## Distance to the site's neighbours and substitution energy of point defects in crystals that contain tin

The values in the following table, the distance to the site's neighbours and substitution energy of 16 point defects in crystals that contain tin, were obtained from r2SCAN calculations in VASP.

```
crystal     crystal structure                      defect  mean distance to neighbours (Å)  substitution energy (eV)
PtSn2                fluorite  Sb-doped, cell of 24 atoms                             2.83                     0.449
SnSeS                    Imma  Cr-doped, cell of 24 atoms                             2.48                    -0.460
SnS2                    Fd-3m  Ir-doped, cell of 24 atoms                             2.38                     0.232
InNi3Sn2               P6/mmm  Pb-doped, cell of 36 atoms                             2.67                     0.779
Si3Sn3N8                  P-6   C-doped, cell of 28 atoms                             1.84                     3.357
SnPb3S4                  Cmmm  In-doped, cell of 32 atoms                             2.95                     0.552
SiSn              zinc blende  Sb-doped, cell of 32 atoms                             2.65                     0.974
Sn2TeS                   R-3m   P-doped, cell of 28 atoms                             2.84                     1.108
Nb3Sn                   Pm-3n  Si-doped, cell of 32 atoms                             2.85                    -0.746
Cu2HgSnS4               I-42m  Cd-doped, cell of 32 atoms                             2.55                    -1.148
Rb2SnBr6                Fm-3m  Pb-doped, cell of 36 atoms                             2.71                     1.266
MgSnN2                    R3m   O-doped, cell of 28 atoms                             2.09                    -3.408
Cu2ZnSnSe4              I-42m  Ir-doped, cell of 32 atoms                             2.40                     2.042
Sn3PbTe4                 Cmmm  Sb-doped, cell of 32 atoms                             3.10                     0.922
SnC               zinc blende  Bi-doped, cell of 32 atoms                             2.35                     2.601
SnO2                 P4_2/mnm   B-doped, cell of 24 atoms                             2.10                     3.143
```

The highest substitution energy belongs to C-doped Si3Sn3N8 (3.357 eV) and the lowest to O-doped MgSnN2 (-3.408 eV). For these crystals, there is no evident connection between the distance to the site's neighbours and the substitution energy. O-doped MgSnN2 and B-doped SnO2 have nearly the same distance to the site's neighbours, 2.09 Å and 2.10 Å, but clearly different substitution energies, -3.408 eV and 3.143 eV. Each defect is neutral, and its energy assumes that atoms are exchanged with the pure elements.